For 9 point defects in crystals that contain arsenic, we calculate the distance to the site's neighbours and change in volume per atom with r2SCAN, running the calculations in VASP 6.6.1, and collect the results in the table below.

| crystal | crystal structure | defect | mean distance to neighbours (Å) | change in volume (%) |
|---|---|---|---|---|
| YAs | rock salt | Ge-doped, cell of 32 atoms | 2.91 | 0.111 |
| CdPd5As | P4/mmm | Si-doped, cell of 28 atoms | 2.44 | -0.773 |
| Nb2AsC | P6_3/mmc | 25% B | 2.29 | 0.824 |
| SrCuAs | P6_3/mmc | 12.5% Sn | 2.55 | 2.636 |
| Al4SbAs3 | P-43m | Sn-doped, cell of 32 atoms | 2.59 | 0.209 |
| In3AsPN | P3m1 | 11.1% O | 2.53 | 1.414 |
| TaNb3Sb2As2 | Pmm2 | 16.7% W | 2.74 | -1.119 |
| BaRu2As2 | I4/mmm | 10% Zn | 2.49 | -0.474 |
| In5AsP4 | R3m | Ge-doped, cell of 30 atoms | 2.59 | 0.765 |

The largest change in volume per atom belongs to SrCuAs with 12.5% Sn (2.636 %) and the smallest to TaNb3Sb2As2 with 16.7% W (-1.119 %). The distance to the site's neighbours and the change in volume per atom show no clear relation in this table.